Computed volume per atom, formation energy and band gap for crystals of space group Pm that contain bismuth

The values below are calculated with PBEsol in VASP and cover the volume per atom, formation energy and band gap of 18 crystals of space group Pm that contain bismuth. The calculations do not produce the mean atomic mass, which follows from the chemical formula.

```
crystal        volume per atom (Å³)  formation energy (eV/atom)  band gap (eV)  mean atomic mass (u)
Al3BiO6                       14.17                     −2.4407           1.05                    39
B12BiSb2As3P6                 13.62                     −0.0014           0.38                    41
Al2GaBiO6                     11.29                     −2.2293           2.35                    43
YBiH2O4                       11.60                     −1.9824           2.62                    45
BiSbAs2O8                     14.68                     −1.3466           3.09                    51
La3In4BiO12                   13.88                     −2.3267           2.87                    64
CaCdBi4O12                    14.39                     −1.1011           0.34                    66
NaLiHf4Bi2O12                 12.75                     −2.7926           3.44                    68
TaNbBi2O8                     13.92                     −2.0877           2.07                    68
LaIn4Bi3O12                   13.74                     −1.7491           2.74                    71
AlGa3BiAs3                    24.86                     −0.1849           0.00                    84
TaNb3BiAsP2                   17.61                     −0.5555           0.00                   101
AlGa2InBi2As2                 28.36                     −0.0723           0.00                   106
In4BiSbP2                     30.47                     −0.0400           0.00                   106
Mg2In2HgBi                    24.41                     −0.1050           0.00                   115
In4Ag3Bi                      22.75                      0.0134           0.00                   124
Hg2BiSbAs2                    26.76                      0.0774           0.00                   147
CuSnBi2                       25.53                      0.1122           0.00                   150
```

The volume per atom mostly decreases as the band gap increases: a larger band gap usually comes with a smaller volume per atom. The tendency does not hold for BiSbAs2O8 and B12BiSb2As3P6. With a band gap of 3.09 eV, BiSbAs2O8 exceeds B12BiSb2As3P6 (0.38 eV) in this respect, but its volume per atom of 14.68 Å³ is larger than that of B12BiSb2As3P6, which is 13.62 Å³.

Band gaps calculated with PBEsol are usually smaller than measured ones.